**Calculated density and mean nearest-neighbour distance of crystals of space group R3m**

For 13 crystals of space group R3m, the table gives the density and mean nearest-neighbour distance obtained from PET-MAD-S 1.6 calculations in UPET 0.3.1. The column of mean atomic mass needs no calculation, since it follows from the formula.

```
crystal     density (g/cm³)  mean atomic mass (u)  mean nearest-neighbour distance (Å)
NaCSN                   1.7                  20.3                                 1.64
ScInCdO4                5.8                  48.0                                 2.11
Ge3N2                   5.8                  49.2                                 2.12
CuGePS                  4.4                  49.8                                 2.22
AlGa3AsP3               4.0                  50.5                                 2.38
Si5Ge3Sn2               4.2                  59.6                                 2.44
Al4GaSb3P2              3.9                  60.5                                 2.50
ZnGaAsS                 4.7                  60.5                                 2.38
CdS                     4.7                  72.2                                 2.54
Al2Ga3Sb5               5.0                  87.2                                 2.66
AlIn4Sb3P2              5.1                  91.3                                 2.62
Cd5Te3Se2               5.6                 110.3                                 2.74
Hg5Te3Se2               7.7                 154.4                                 2.75
```

At 2.75 Å, the mean nearest-neighbour distance of Hg5Te3Se2 is the largest in the set. That of NaCSN, 1.64 Å, is the smallest. The mean atomic mass and the mean nearest-neighbour distance tend to rise together: crystals with a higher mean atomic mass mostly show a larger mean nearest-neighbour distance. An exception is ZnGaAsS against Si5Ge3Sn2: ZnGaAsS has the higher mean atomic mass of the two (60.5 u against 59.6 u), yet its mean nearest-neighbour distance of 2.38 Å is smaller than that of Si5Ge3Sn2 (2.44 Å).

These results do not show whether each crystal can be made. Some are known only on paper.